For this entry we calculated the electron affinity, ionisation energy and band gap of 10 films with (010) faces that contain oxygen, using PBEsol as implemented in CP2K 2026.2. The atomic positions and cell shapes used here were obtained earlier with r2SCAN.

```
crystal	crystal structure	film	electron affinity (eV)	ionisation energy (eV)	band gap (eV)
Sc2HfGeO7(010)	Cm	8.8 Å	2.801	6.710	3.909
ZrHfO4(010)	Pc	15.7 Å	3.434	7.264	3.830
TaVO5(010)	P2_1/m	5.6 Å	4.931	6.963	2.033
LiBO2(010)	P2_1/c	6.6 Å	1.063	6.403	5.340
MgZn2O3(010)	Imm2	14.5 Å	4.765	6.253	1.488
NbVO5(010)	Cm	5.5 Å	4.934	6.754	1.820
LiHC2O2(010)	P-1	4.7 Å	3.374	6.195	2.821
MgHf2O5(010)	Cmcm	10.3 Å	3.570	7.061	3.492
Li5AlO4(010)	Pmmn	6.4 Å	1.700	4.864	3.163
YNbO4(010)	C2/c	16.4 Å	3.811	7.182	3.372
```

Of all the entries, LiBO2(010) has the largest band gap, at 5.340 eV, and MgZn2O3(010) has the smallest, at 1.488 eV. There is a rough trend in the table: a larger electron affinity mostly comes with a smaller band gap. An exception to watch for is ZrHfO4(010). Its electron affinity of 3.434 eV is above the 1.700 eV of Li5AlO4(010), and still its band gap (3.830 eV) is larger than that of Li5AlO4(010) (3.163 eV).